The values in the table are not measured but calculated: density, mean nearest-neighbour distance and band gap for 11 crystals that contain lithium, obtained with PBE+D4 in CP2K.

| crystal | density (g/cm³) | mean nearest-neighbour distance (Å) | band gap (eV) |
|---|---|---|---|
| LiF (rock salt) | 2.587 | 2.03 | 8.890 |
| Li3Al2GaO6 (P31m) | 3.225 | 1.79 | 1.392 |
| Li2AuP (P6_3/mmc) | 6.720 | 2.48 | 0.000 |
| LiBr (rock salt) | 3.609 | 2.71 | 5.040 |
| Li2AuAs (Heusler) | 8.128 | 2.67 | 0.000 |
| Li3PSe4 (I-42m) | 3.412 | 2.35 | 1.744 |
| LiAgH3 (R3c) | 4.217 | 1.90 | 0.000 |
| LiAlO2 (P3m1) | 2.736 | 1.77 | 2.110 |
| Li2AuAsTe4 (P-42m) | 5.624 | 2.66 | 0.000 |
| LiICl2 (R-3m) | 2.701 | 2.33 | 1.530 |
| NaLiAg8Cl10 (P-1) | 4.933 | 2.70 | 1.285 |

A mean band gap of 0.000 eV is found for the 3 crystals that contain gold, and one of 2.749 eV for the rest. Crystals with a higher density mostly have a smaller band gap. Not every pair follows this. Although LiBr has a higher density than LiICl2 (3.609 g/cm³ against 2.701 g/cm³), its band gap is larger (5.040 eV against 1.530 eV).